Calculated values of maximum atomic spin moment, density of states near the Fermi level and degree of spin polarisation near the Fermi level for crystals of space group Amm2

Calculations with PBE in SIESTA yield the maximum atomic spin moment, density of states near the Fermi level and degree of spin polarisation near the Fermi level for 7 crystals of space group Amm2. These values make up the table. Before these calculations, the structures were relaxed with PBEsol. The mean atomic mass is not a result of the calculations. It follows directly from the formula.

| crystal | max. spin moment of an atom (μB) | DOS within 0.2 eV of the Fermi level (states/eV per atom) | mean atomic mass (u) | degree of spin polarisation (%) |
|---|---|---|---|---|
| Fe4Co2NiPt | 2.80 | 0.81 | 74.4 | 61.62 |
| Fe3CoNiPd | 2.77 | 0.82 | 65.3 | 65.04 |
| Co3PtSi4 | 0.44 | 0.57 | 60.5 | 31.56 |
| Nb2CrWN4 | 1.59 | 0.36 | 59.7 | 64.12 |
| Co3NiSi2 | 0.87 | 0.91 | 48.6 | 33.50 |
| FeNi3B4 | 0.86 | 0.39 | 34.4 | 14.48 |
| VMnB2 | 1.53 | 0.64 | 31.9 | 35.05 |

The degree of spin polarisation near the Fermi level broadly follows the maximum atomic spin moment. Compare Fe4Co2NiPt with Fe3CoNiPd. The maximum atomic spin moment is 2.80 μB for Fe4Co2NiPt and 2.77 μB for Fe3CoNiPd. The degree of spin polarisation near the Fermi level, however, is 61.62 % for Fe4Co2NiPt and 65.04 % for Fe3CoNiPd, so it is lower for Fe4Co2NiPt. At 65.04 %, the degree of spin polarisation near the Fermi level of Fe3CoNiPd is the highest in the table. At the other end stands FeNi3B4, with 14.48 %.